The data set covers 15 crystals that contain silicon. Their elastic constant C12, maximum zone-centre phonon frequency without LO shift, elastic constant C33 and density are computed values, from GFN1-xTB calculations run in tblite.

| crystal | structure | C12 (GPa) | max. phonon at Γ, no LO shift (cm⁻¹) | C33 (GPa) | density (g/cm³) |
|---|---|---|---|---|---|
| Si5Ge2Pb | R3m | 40.33 | 443.12 | 116.9 | 4.14 |
| Si2Sn | I-4m2 | 41.38 | 441.56 | 107.1 | 3.85 |
| Si7GeSn2 | R3m | 46.59 | 503.13 | 135.1 | 3.50 |
| Si6GeSn5 | P3m1 | 46.95 | 436.52 | 120.5 | 4.36 |
| Si3Sn7 | R3m | 47.81 | 475.59 | 101.0 | 5.06 |
| SiGe3Sn6 | R3m | 48.22 | 347.85 | 91.7 | 5.40 |
| Si3Ge7 | R3m | 49.03 | 376.59 | 132.9 | 4.17 |
| Si3Sn | R3m | 49.76 | 457.89 | 144.0 | 3.49 |
| Si7Sn | I-42m | 67.03 | 472.38 | 125.1 | 2.86 |
| Si4GePbN8 | R3m | 92.13 | 711.23 | 361.1 | 5.98 |
| ZrSi4GeN8 | R3m | 97.69 | 743.36 | 393.7 | 4.76 |
| HfSi3C4 | P3m1 | 102.10 | 846.13 | 323.2 | 5.15 |
| ZrSi3C4 | P3m1 | 104.44 | 821.34 | 315.8 | 3.67 |
| HfSi4C5 | R3m | 106.08 | 853.75 | 344.2 | 4.75 |
| TaSi4C5 | R3m | 121.40 | 808.29 | 381.8 | 4.97 |

In most cases, the entries with a higher elastic constant C12 are also those with a higher elastic constant C33. The trend does not hold for SiGe3Sn6 and Si5Ge2Pb. Although SiGe3Sn6 has the higher elastic constant C12 of the two (48.22 GPa versus 40.33 GPa), its elastic constant C33 of 91.7 GPa is lower than that of Si5Ge2Pb (116.9 GPa). A further case is ZrSi3C4, whose elastic constant C12 (104.44 GPa) is higher than that of Si4GePbN8 (92.13 GPa) but whose elastic constant C33 (315.8 GPa) is lower than that of Si4GePbN8 (361.1 GPa). At 393.7 GPa, the elastic constant C33 of ZrSi4GeN8 is the highest in the table, whereas that of SiGe3Sn6, at 91.7 GPa, is the lowest. Averaged over the 7 entries that contain tin, the elastic constant C33 is 117.8 GPa, compared with 296.2 GPa for the rest.